Crystals of space group I4_1/amd: band gap, mean nearest-neighbour distance and density

For 14 crystals of space group I4_1/amd, the band gap, mean nearest-neighbour distance and density were calculated with WC using SIESTA 5.4.2, and the results are collected in the table below. It should be kept in mind that the mean atomic mass follows from the formula and is therefore not an outcome of the calculations.

```
crystal   mean atomic mass (u)  band gap (eV)  mean nearest-neighbour distance (Å)  density (g/cm³)
Sn                         119            0.0                               3.0422            7.161
BaAg2O2                     77            1.7                               2.1768            7.047
LiIn2Ge2                    76            0.0                               2.8637            5.486
LiAg                        57            0.0                               2.7584            6.092
HfSiO4                      45            5.3                               1.7140            6.990
LaVO4                       42            3.0                               1.8432            4.652
ZrO2                        41            3.8                               2.0692            4.770
LiInO2                      38            1.9                               2.1867            5.735
TiAl2                       34            0.0                               2.7259            3.597
NbBO4                       28            2.6                               1.5695            5.220
ScVO4                       27            2.6                               1.7761            3.804
TiO2                        27            2.0                               1.9301            3.898
CaCrO4                      26            2.3                               1.7711            3.175
SiO2                        20            5.8                               1.7675            3.816
```

In most cases, a larger band gap is accompanied by a smaller mean nearest-neighbour distance. ZrO2 departs from this tendency: its band gap is larger than that of CaCrO4 (3.8 eV against 2.3 eV), yet its mean nearest-neighbour distance is larger (2.0692 Å against 1.7711 Å). The 10 crystals that contain oxygen have a mean band gap of 3.1 eV, against 0.0 eV for the remaining crystals.